Elastic constant C11, band gap and minimum optical phonon frequency of crystals of three elements

For this table we took 18 crystals of three elements and ran PBE calculations in CP2K 2026.2 to get their elastic constant C11, band gap and minimum optical phonon frequency.

| crystal | C11 (GPa) | band gap (eV) | min. optical phonon at Γ (cm⁻¹) |
|---|---|---|---|
| BPO4 (I-4) | 147 | 7.35 | 228.4 |
| Cs6I4O (R-3c) | 13 | 1.69 | 13.6 |
| AlGa3P4 (P-43m) | 126 | 1.62 | −79.0 |
| LiYTe2 (R3m) | 28 | 1.54 | 22.3 |
| ZrCoAs (half-Heusler) | 269 | 1.19 | 211.8 |
| ZnCd2S3 (P3m1) | 87 | 1.13 | 40.2 |
| KAsS2 (R-3m) | 90 | 1.02 | 26.5 |
| CdPbSe2 (P3m1) | 44 | 0.95 | 14.3 |
| TiNiSi (half-Heusler) | 265 | 0.77 | 296.7 |
| LuNiP (half-Heusler) | 197 | 0.53 | 202.8 |
| VGaC2 (R3m) | 280 | 0.50 | 180.8 |
| Sn2PbC3 (P3m1) | 222 | 0.38 | 69.0 |
| Hf2As2S (P-3m1) | 113 | 0.30 | 40.3 |
| Ge4Se3S (P4/mmm) | 118 | 0.00 | −127.0 |
| LiInSe (P4/mmm) | 47 | 0.00 | −33.7 |
| ScTaC2 (R-3m) | 487 | 0.00 | 179.6 |
| Ti4C3N (Pm-3m) | 532 | 0.00 | 284.8 |
| Li2InPb (P4/mmm) | 52 | 0.00 | −31.0 |

We saw minimum optical phonon frequency follow elastic constant C11 in the main, so that a higher elastic constant C11 usually went with a higher minimum optical phonon frequency. Ge4Se3S and LiYTe2 were among the cases that broke the trend. With 118 GPa, Ge4Se3S had an elastic constant C11 that was higher than the 28 GPa of LiYTe2, and still its minimum optical phonon frequency of −127.0 cm⁻¹ was lower than the 22.3 cm⁻¹ of LiYTe2. The highest elastic constant C11 in the table belonged to Ti4C3N (532 GPa), and the lowest elastic constant C11 belonged to Cs6I4O (13 GPa). When we split the table, the 4 crystals that contain carbon averaged an elastic constant C11 of 380 GPa and the rest one of 114 GPa. As we went through the phonon table, we read each negative frequency as an imaginary one. That pointed to a structure that was not stable in this form.